SevenNet-0 calculations in SevenNet 0.13.0 supply the formation energy, volume per atom and density for the 18 crystals that contain hafnium of this table. The column of mean atomic mass is taken from the formula of each crystal.

```
crystal         structure  formation energy (eV/atom)  volume per atom (Å³)  mean atomic mass (u)  density (g/cm³)
HfTa2N3             P-3m1                     −1.2242                11.104                    97           14.516
ZrHfCr2W2            Imm2                     −0.2105                16.913                   124           12.131
Hf4Ni4SiPb3         P-43m                     −0.3936                18.968                   133           11.661
HfNiMo               Imma                     −0.3354                16.079                   111           11.468
Hf3Co2Si3            Cmcm                     −0.8693                15.232                    92           10.051
ZrHf3Ti2N6           C2/m                     −1.7747                11.215                    67            9.951
HfPbO3               P4mm                     −2.6053                14.555                    87            9.896
HfCoSi       half-Heusler                     −0.7198                16.046                    89            9.159
HfNbPb2O6            Pmm2                     −2.2637                14.284                    78            9.088
HfSnO4               R-3m                     −2.4764                11.215                    60            8.913
Zr3HfN4              Cmmm                     −1.7323                12.153                    64            8.680
Hf2InAgO6           I-42m                     −2.3813                12.965                    68            8.654
HfCdO3                R3c                     −2.5629                13.102                    68            8.590
BaHfTi2O6           I-42m                     −2.9439                12.097                    51            6.967
HfTi2Si2           I4/mmm                     −0.7379                16.640                    66            6.594
HfZn3Al2Ga           C2/m                     −0.1475                18.340                    71            6.445
HfNb3O8              C222                     −2.6912                13.549                    49            5.977
HfSnS4              P-4m2                     −0.8055                21.263                    71            5.537
```

At 14.516 g/cm³, the density of HfTa2N3 is the highest in the table. That of HfSnS4, at 5.537 g/cm³, is the lowest. Crystals with a higher density tend to have a higher mean atomic mass, though not in every case. Compared with HfSnS4, HfSnO4 has the higher density (8.913 g/cm³ against 5.537 g/cm³) and still the lower mean atomic mass (60 u against 71 u). Despite heavier atoms, HfSnS4 has the lower density of the two. Its atoms take up more room, 21.263 Å³ per atom compared with 11.215 Å³ for HfSnO4, and density is mean atomic mass over volume per atom. Crystals that contain nitrogen, 3 in number, average 11.049 g/cm³ in density. The remaining ones average 8.742 g/cm³.